We start with 8 films with (11-20) faces. Their mean nearest-neighbour distance and surface energy were calculated with Stillinger-Weber in LAMMPS, and the table shows the results.

| crystal | crystal structure | film | mean nearest-neighbour distance (Å) | surface energy (J/m²) |
|---|---|---|---|---|
| CdTe(11-20) | wurtzite | 7.0 Å | 2.8173 | 0.55 |
| Zn2SeS(11-20) | P3m1 | 9.9 Å | 2.3795 | 1.04 |
| Cd5SeS4(11-20) | R3m | 8.5 Å | 2.5343 | 0.88 |
| GaN(11-20) | wurtzite | 11.1 Å | 1.9536 | 2.42 |
| Cd3SeS2(11-20) | P3m1 | 8.5 Å | 2.5404 | 0.86 |
| Cd4HgS5(11-20) | R3m | 8.4 Å | 2.5276 | 0.87 |
| CdHg4S5(11-20) | R3m | 8.3 Å | 2.5328 | 0.71 |
| Zn4CdSeS4(11-20) | R3m | 7.8 Å | 2.3729 | 1.05 |

The surface energy ranges from 0.55 J/m² for CdTe(11-20) up to 2.42 J/m² for GaN(11-20). If you sort the table by surface energy, you will find that a higher surface energy generally means a smaller mean nearest-neighbour distance. Cd5SeS4(11-20) and Cd4HgS5(11-20) are an example that does not fit. Although the surface energy of Cd5SeS4(11-20) is higher (0.88 J/m², versus 0.87 J/m² for Cd4HgS5(11-20)), its mean nearest-neighbour distance is larger (2.5343 Å, versus 2.5276 Å).